### Crystals of four elements: effective electron mass and band gap

We look at the effective electron mass and band gap of 14 crystals of four elements. The numbers are calculated, not measured. The method is WC, and the program is SIESTA. The column for mean atomic mass comes from the chemical formula alone.

```
crystal	structure	electron mass (mₑ)	mean atomic mass (u)	band gap (eV)
Y2ScAlO6	C2/m	0.917	34.6	4.20
TaNbAl2O8	Cm	1.429	38.0	3.54
Al2GaB3N6	P3m1	0.592	20.0	3.46
ZrHfGe2O8	Pm	0.628	45.2	3.00
Ba2ZnWO6	Fm-3m	1.405	62.0	2.96
Zr2HfTiO8	Cm	0.877	44.7	2.84
Sr2ZrPbO6	Fm-3m	0.363	57.0	2.27
NaTi2BiO6	P4/mmm	0.655	42.4	1.94
ZrTiGe2O6	I4mm	0.410	38.0	1.50
GaInBi2O6	P-6m2	0.387	69.8	1.30
BiSbAs2O10	P-1	0.727	45.8	0.98
CaMg2BiP	P3m1	0.116	65.7	0.60
Cd7Te5SeS	Cm	0.060	109.7	0.52
Cd4TeSeS2	Pm	0.072	90.0	0.42
```

The range of the effective electron mass runs from 0.060 mₑ for Cd7Te5SeS to 1.429 mₑ for TaNbAl2O8. The band gap and the effective electron mass tend to go together. A larger band gap mostly comes with a larger effective electron mass. Sr2ZrPbO6 and BiSbAs2O10 do not fit the tendency. Sr2ZrPbO6 has a larger band gap (2.27 eV, against 0.98 eV for BiSbAs2O10). Its effective electron mass is smaller all the same (0.363 mₑ, against 0.727 mₑ).

These results do not tell us which crystals can be made. Some of the crystals exist only on paper.